This table holds calculated values of mean nearest-neighbour distance and surface energy for 12 films with (010) faces. The calculations used MACE-MPA-0 and were run in MACE.

| crystal | crystal structure | film | mean nearest-neighbour distance (Å) | surface energy (J/m²) |
|---|---|---|---|---|
| Mg2SiO4(010) | Pbam | 8.8 Å | 1.8526 | 1.4 |
| AlGa2N3(010) | Imm2 | 19.1 Å | 1.9083 | 1.6 |
| TiNb3O8(010) | Cmmm | 10.4 Å | 1.9717 | 0.7 |
| GaInN2(010) | Pmc2_1 | 11.8 Å | 2.0038 | 1.3 |
| FeNiSi2(010) | Pmn2_1 | 10.6 Å | 2.2833 | 2.4 |
| AlGa4As5(010) | Cm | 4.1 Å | 2.4390 | 0.6 |
| PdPtSiGe(010) | Pmc2_1 | 18.3 Å | 2.4510 | 1.4 |
| Al3CoRhRu(010) | Amm2 | 8.3 Å | 2.5226 | 2.2 |
| NiCu4Ag(010) | Cm | 5.5 Å | 2.5301 | 1.3 |
| GaIn2Sb2As(010) | Cm | 4.5 Å | 2.5919 | 0.4 |
| WMo2(010) | Fmmm | 9.0 Å | 2.6851 | 2.9 |
| Ag2W3(010) | Fmmm | 8.9 Å | 2.7297 | 1.9 |

The mean nearest-neighbour distance spans from 1.8526 Å for Mg2SiO4(010) to 2.7297 Å for Ag2W3(010). Knowing the mean nearest-neighbour distance of a crystal here says little about its surface energy.